# Surface energy, ionisation energy, electron affinity and minimum direct gap of films with (010) faces

Using Quantum ESPRESSO and PBEsol, we calculated the surface energy, ionisation energy, electron affinity and minimum direct gap of 7 films with (010) faces, and the table that follows lists them for each crystal.

```
crystal          crystal structure    film  surface energy (J/m²)  ionisation energy (eV)  electron affinity (eV)  minimum direct gap (eV)
BaSrI2F2(010)               P2_1/m   9.1 Å                   0.30                     6.0                    1.76                      4.2
Mg5ZnO6(010)                  Cmmm  12.7 Å                   0.98                     4.4                    1.96                      3.5
Mg4ZnO5(010)                  Immm   8.4 Å                   0.95                     5.0                    2.19                      2.8
YScInN3(010)                  Imm2   4.7 Å                   0.97                     3.9                    2.43                      1.7
Mg2ZnHgSe4(010)                 Cm   6.3 Å                   0.37                     5.9                    3.91                      2.0
NaBiS2(010)                   Fdd2   8.7 Å                   0.33                     4.8                    3.94                      0.9
MgZnO2(010)                   C2/m   7.5 Å                   1.94                     4.8                    3.98                      0.9
```

If you plot the electron affinity against the minimum direct gap, most points follow a falling trend, so a larger minimum direct gap usually means a smaller electron affinity. You can see an exception in Mg2ZnHgSe4(010) and YScInN3(010): Mg2ZnHgSe4(010) has the larger minimum direct gap of the two, 2.0 eV compared with 1.7 eV, and still its electron affinity (3.91 eV) is larger than that of YScInN3(010) (2.43 eV).